The density of states near the Fermi level and maximum atomic spin moment of 8 films that contain cobalt were calculated with r2SCAN, using VASP 6.6.1, and are collected in the table. Structural relaxation had been carried out beforehand with LDA.

```
crystal,crystal structure,film,DOS within 0.2 eV of the Fermi level (states/eV per atom),max. spin moment of an atom (μB)
FeCoNiPt(110),P4mm,7.3 Å,0.8,3.20
CoPd(10-10),P-3m1,4.5 Å,0.9,2.12
Fe2CoNi(110),P4/mmm,6.0 Å,0.6,3.08
Co4Cu(001),Immm,6.1 Å,0.8,1.93
FeCoNi(100),C2/m,17.8 Å,0.8,2.67
Fe2CoNi2Pt(100),–,"12 Å, Pt at the surface",0.7,2.79
CoRh(100),Pmmn,7.8 Å,0.9,2.19
MnCoSi(010),Pnma,5.3 Å,0.6,3.56
```

The largest maximum atomic spin moment belongs to MnCoSi(010) (3.56 μB) and the smallest to Co4Cu(001) (1.93 μB). Crystals with a higher density of states near the Fermi level mostly have a smaller maximum atomic spin moment. FeCoNiPt(110) and Fe2CoNi2Pt(100) go against this: FeCoNiPt(110) has the higher density of states near the Fermi level (0.8 states/eV per atom against 0.7 states/eV per atom), yet its maximum atomic spin moment is larger (3.20 μB against 2.79 μB).